Calculations with PBEsol in VASP provided the mean nearest-neighbour distance, minimum optical phonon frequency and electronic permittivity of the 6 crystals of space group P2_12_12 listed here.

| crystal | mean nearest-neighbour distance (Å) | min. optical phonon at Γ (cm⁻¹) | electronic relative permittivity |
|---|---|---|---|
| HfTiO4 | 1.9509 | 110.45 | 6.10 |
| NbAlO4 | 1.9173 | 132.85 | 5.52 |
| SnSiO4 | 1.8294 | 169.88 | 4.15 |
| ZrSiO4 | 1.8158 | -103.10 | 4.72 |
| SiGeO4 | 1.8075 | 233.96 | 3.97 |
| NaAgH2O2 | 1.3902 | 46.04 | 4.09 |

The electronic permittivity and the mean nearest-neighbour distance tend to rise together: a higher electronic permittivity usually comes with a larger mean nearest-neighbour distance. ZrSiO4 and SnSiO4 run against this tendency. The electronic permittivity is 4.72 for ZrSiO4 and 4.15 for SnSiO4, but the mean nearest-neighbour distance of ZrSiO4, 1.8158 Å, is smaller than that of SnSiO4, 1.8294 Å. With nearly equal electronic permittivity, 4.15 for SnSiO4 and 4.09 for NaAgH2O2, the two crystals still differ clearly in mean nearest-neighbour distance, 1.8294 Å compared with 1.3902 Å. Of the crystals listed, HfTiO4 has the largest mean nearest-neighbour distance (1.9509 Å) and NaAgH2O2 the smallest (1.3902 Å). Imaginary phonon frequencies are reported here with a negative sign. Wherever one appears, the structure is unstable in this form.